**Table of surface energy and work function for films with (110) faces that contain silver**

This step of the workflow collects the surface energy and work function of 12 films with (110) faces that contain silver, each calculated with PBE using VASP 6.6.1.

```
crystal          crystal structure    film  surface energy (J/m²)  work function (eV)
NaYInAg(110)                  P4mm   5.1 Å                   0.55               3.113
YInAg(110)                    I4mm   9.9 Å                   0.66               3.501
Li2AgSn(110)               Heusler   9.2 Å                   0.54               3.564
MgAg2(110)                    C2/m  11.9 Å                   0.87               3.775
Mg2ZnAg(110)               Heusler   9.4 Å                   0.73               3.972
AgPb(110)                CsCl type  10.3 Å                   0.40               4.002
MgTiTlAg(110)                F-43m   9.6 Å                   0.80               4.092
LiGaAg2(110)               Heusler   9.0 Å                   0.72               4.107
LiAg2Ge(110)               Heusler   6.8 Å                   0.70               4.176
Zn2CuAg(110)                P4/mmm   8.5 Å                   0.95               4.563
Al2NiCu2Ag(110)               P4mm   6.4 Å                   1.11               4.567
NiAg2Pd(110)                  Pmmm   9.1 Å                   0.98               4.735
```

Of the crystals in the table, NiAg2Pd(110) has the largest work function, at 4.735 eV, and NaYInAg(110) has the smallest, at 3.113 eV. As a general tendency, the surface energy and the work function rise together: crystals whose surface energy is higher usually have a larger work function. This does not hold for MgAg2(110) and LiAg2Ge(110). Although MgAg2(110) has the higher surface energy of the two (0.87 J/m² against 0.70 J/m²), its work function is smaller, at 3.775 eV against 4.176 eV.